The table below lists the band gap and effective electron mass of 8 crystals of three elements, which we calculate with LDA in VASP 6.6.1. For the structures, we rely on a prior relaxation with r2SCAN+D3(BJ). Unlike the other values, the mean atomic mass follows from the formula and requires no calculation.

<table>
<tr><th>crystal</th><th>structure</th><th>mean atomic mass (u)</th><th>band gap (eV)</th><th>electron mass (mₑ)</th></tr>
<tr><td>Sn4TeS7</td><td>P3m1</td><td>68.9</td><td>0.67</td><td>0.404</td></tr>
<tr><td>SnPbI6</td><td>R3</td><td>135.9</td><td>0.65</td><td>0.880</td></tr>
<tr><td>GaIn2Se3</td><td>P1</td><td>89.4</td><td>0.34</td><td>0.071</td></tr>
<tr><td>AlBN2</td><td>Pmm2</td><td>16.5</td><td>2.40</td><td>0.479</td></tr>
<tr><td>Ga2TeSe</td><td>P6_3mc</td><td>86.5</td><td>0.39</td><td>0.106</td></tr>
<tr><td>WSeS</td><td>P-3m1</td><td>98.3</td><td>0.79</td><td>0.526</td></tr>
<tr><td>SiSbTe3</td><td>R-3</td><td>106.5</td><td>0.43</td><td>0.108</td></tr>
<tr><td>MgMn2O8</td><td>P-3m1</td><td>23.8</td><td>1.54</td><td>2.962</td></tr>
</table>

Crystals with a larger band gap tend to have a larger effective electron mass as well, though the relation is not strict. An exception is AlBN2: its band gap of 2.40 eV is larger than that of SnPbI6 (0.65 eV), while its effective electron mass of 0.479 mₑ is smaller than that of SnPbI6 (0.880 mₑ). Averaged over the 3 crystals that contain tellurium, the band gap is 0.50 eV, compared with 1.14 eV for the rest. The band gap ranges from 0.34 eV for GaIn2Se3 to 2.40 eV for AlBN2.